For 17 films that contain aluminium, the table lists the ionisation energy and band gap as computed with r2SCAN. I ran all calculations in the unnamed code. Before these calculations, I relaxed the crystal structures with a different method, PBEsol.

| crystal | crystal structure | film | ionisation energy (eV) | band gap (eV) |
|---|---|---|---|---|
| AlB2PN2(100) | Imm2 | 5.1 Å | 5.393 | 0.99 |
| Al2GaInP4(11-20) | R3m | 3.9 Å | 6.009 | 2.34 |
| AlAuTe2(11-20) | P3m1 | 6.6 Å | 5.294 | 0.59 |
| AlGaAg2As2I2(100) | C2 | 12.3 Å | 5.213 | 1.18 |
| Al5As2P3(100) | Imm2 | 3.9 Å | 6.135 | 2.48 |
| AlGaIn2As4(010) | Cm | 4.2 Å | 5.472 | 1.90 |
| AlGa4InAs2P4(010) | Cm | 17.8 Å | 5.410 | 1.06 |
| Al3SbAsP(010) | Cm | 8.2 Å | 5.581 | 1.33 |
| AlGa2BAs4(11-20) | P3m1 | 9.6 Å | 5.223 | 1.13 |
| AlGaIn2Sb4(11-20) | P3m1 | 11.2 Å | 4.934 | 1.13 |
| Al2InAsP2(11-20) | P3m1 | 10.0 Å | 5.682 | 1.29 |
| AlAgS2(11-20) | P3m1 | 5.2 Å | 5.632 | 1.29 |
| AlGa3In2N6(10-10) | P31m | 14.8 Å | 5.589 | 1.62 |
| Al3InAs4(010) | Cm | 4.1 Å | 5.874 | 2.28 |
| Al4SbP3(11-20) | R3m | 4.0 Å | 5.934 | 2.25 |
| NbAlO4(010) | Pnc2 | 9.2 Å | 7.628 | 3.26 |
| ScAl2InN4(11-20) | P3m1 | 8.3 Å | 4.912 | 1.77 |

In terms of band gap, NbAlO4(010) (3.26 eV) and AlAuTe2(11-20) (0.59 eV) mark the two ends of the set. A larger band gap mostly goes along with a higher ionisation energy in this set. An exception: ScAl2InN4(11-20) has a larger band gap than AlGa4InAs2P4(010) (1.77 eV against 1.06 eV), yet its ionisation energy of 4.912 eV is lower than the 5.410 eV of AlGa4InAs2P4(010). The tendency fails as well for AlGaIn2As4(010) against Al2InAsP2(11-20): the band gap is larger for AlGaIn2As4(010) (1.90 eV vs. 1.29 eV), but the ionisation energy of AlGaIn2As4(010) is lower (5.472 eV vs. 5.682 eV).